# Calculated electron affinity, energy above the bulk and ionisation energy for sheets that contain selenium

The table lists electron affinity, energy above the bulk and ionisation energy for 9 sheets that contain selenium, calculated with rev-vdW-DF2 in CP2K.

<table>
<tr><th>crystal</th><th>form</th><th>electron affinity (eV)</th><th>energy above the bulk (J/m²)</th><th>ionisation energy (eV)</th></tr>
<tr><td>Bi2TeSe2</td><td>2 layers</td><td>5.325</td><td>0.40</td><td>5.922</td></tr>
<tr><td>W2MoSe2S4</td><td>single layer</td><td>3.999</td><td>0.39</td><td>5.697</td></tr>
<tr><td>W2SeS3</td><td>single layer</td><td>3.673</td><td>0.43</td><td>5.524</td></tr>
<tr><td>ZrSeS</td><td>3 layers</td><td>5.408</td><td>0.35</td><td>5.953</td></tr>
<tr><td>MoSe2</td><td>2 layers</td><td>3.948</td><td>0.41</td><td>5.146</td></tr>
<tr><td>GeSn2Se6</td><td>2 layers</td><td>5.825</td><td>0.33</td><td>6.130</td></tr>
<tr><td>ZrHfTiSe6</td><td>2 layers</td><td>5.493</td><td>0.36</td><td>5.557</td></tr>
<tr><td>CdPSe3</td><td>2 layers</td><td>4.788</td><td>0.31</td><td>5.913</td></tr>
<tr><td>PbBi2Se4</td><td>2 layers</td><td>5.389</td><td>0.36</td><td>5.889</td></tr>
</table>

- The energy above the bulk ranges from 0.31 J/m² for CdPSe3 to 0.43 J/m² for W2SeS3.
- Crystals with a higher ionisation energy mostly have a lower energy above the bulk.
- Counterexample: Bi2TeSe2, ionisation energy 5.922 eV, energy above the bulk 0.40 J/m², against ZrHfTiSe6, ionisation energy 5.557 eV, energy above the bulk 0.36 J/m². The ionisation energy is higher for Bi2TeSe2, the energy above the bulk higher.
- Bi2TeSe2: ionisation energy 5.922 eV, energy above the bulk 0.40 J/m². CdPSe3: ionisation energy 5.913 eV, energy above the bulk 0.31 J/m². Close in ionisation energy, far apart in energy above the bulk.